Table of maximum shift of a host atom, defect formation energy and outward shift of the neighbours for oxygen vacancies

Calculations with r2SCAN in the unnamed plane-wave code supplied the maximum shift of a host atom, defect formation energy and outward shift of the neighbours of the 10 oxygen vacancies shown in the table.

| crystal | crystal structure | defect | max. shift of a host atom (Å) | defect formation energy (eV) | mean outward shift of neighbours (Å) |
|---|---|---|---|---|---|
| HfGeO4 | P6_3mc | O vacancy (site 2 of 2), cell of 35 atoms | 0.4 | 4.425 | −0.33 |
| Cu2O | Pn-3m | O vacancy, cell of 23 atoms | 0.3 | 2.531 | −0.33 |
| Ca3ZnCu2O6 | P2/m | O vacancy (site 4 of 4), cell of 23 atoms | 0.2 | 2.734 | −0.12 |
| Ga3InO6 | Cm | O vacancy (site 1 of 6), cell of 29 atoms | 0.2 | 4.633 | −0.06 |
| MgGa2O4 | Imma | O vacancy (next to 3 Ga and 1 Mg), cell of 27 atoms | 0.3 | 5.414 | −0.03 |
| TaGa2SbO8 | Cmmm | O vacancy (next to 1 Ga, 1 Sb and 1 Ta), cell of 23 atoms | 0.4 | 3.823 | −0.01 |
| Mg2ZnO3 | P-3m1 | O vacancy (next to 6 Mg), cell of 23 atoms | 0.0 | 7.329 | 0.01 |
| Sc6In2O | Fm-3m | O vacancy, cell of 35 atoms | 0.0 | 6.494 | 0.01 |
| SrTiO3 | I4/mcm | O vacancy (4-fold site), cell of 39 atoms | 0.1 | 5.736 | 0.06 |
| K2WO4 | C2/m | O vacancy (site 1 of 3), cell of 27 atoms | 0.4 | 5.059 | 0.28 |

A larger outward shift of the neighbours tends to go with a higher defect formation energy, although not in every case. One departure from the trend concerns the O vacancy in K2WO4 and the O vacancy in Mg2ZnO3. The outward shift of the neighbours is 0.28 Å for the O vacancy in K2WO4 and 0.01 Å for the O vacancy in Mg2ZnO3, while the defect formation energy is 5.059 eV and 7.329 eV respectively, so the defect formation energy of the O vacancy in K2WO4 is lower.